For 11 point defects in crystals that contain nitrogen, the maximum atomic spin moment and maximum gap near the Fermi level given below were calculated with PBEsol, using SIESTA 5.4.2. Structural relaxation preceded these calculations and was performed with r2SCAN.

```
crystal   crystal structure                                      defect  max. spin moment of an atom (μB)  max. gap near the Fermi level (eV)
SrMg2N2                P4mm                  Si-doped, cell of 40 atoms                              0.48                                 0.4
Si3Sn3N8                P-6                   C-doped, cell of 28 atoms                              0.70                                 0.6
Zr3Si3N8                 R3                  Ge-doped, cell of 28 atoms                              0.17                                 0.6
KH2N                 P2_1/m            N interstitial, cell of 33 atoms                              0.41                                 1.0
CaLiN                  Pnma                Ca vacancy, cell of 23 atoms                              0.54                                 1.2
MgCN2                  R-3m  close pair of Ge dopants, cell of 64 atoms                              0.93                                 1.6
Si5GeN8                 I-4                  Bi-doped, cell of 56 atoms                              0.17                                 1.9
LiH2N                   I-4   H vacancy (site 2 of 2), cell of 31 atoms                              0.75                                 2.2
Ca2BrN                 R-3m                Ca vacancy, cell of 27 atoms                              0.57                                 2.4
Al3B4N7                 R3m                                     4.76% C                              0.48                                 2.5
AlN             zinc blende                  Cd-doped, cell of 54 atoms                              0.16                                 2.7
```

The largest and smallest values of the maximum atomic spin moment are those of MgCN2 (close pair of Ge dopants) (0.93 μB) and Cd-doped AlN (0.16 μB). No clear relation between the maximum atomic spin moment and the maximum gap near the Fermi level is apparent in the table.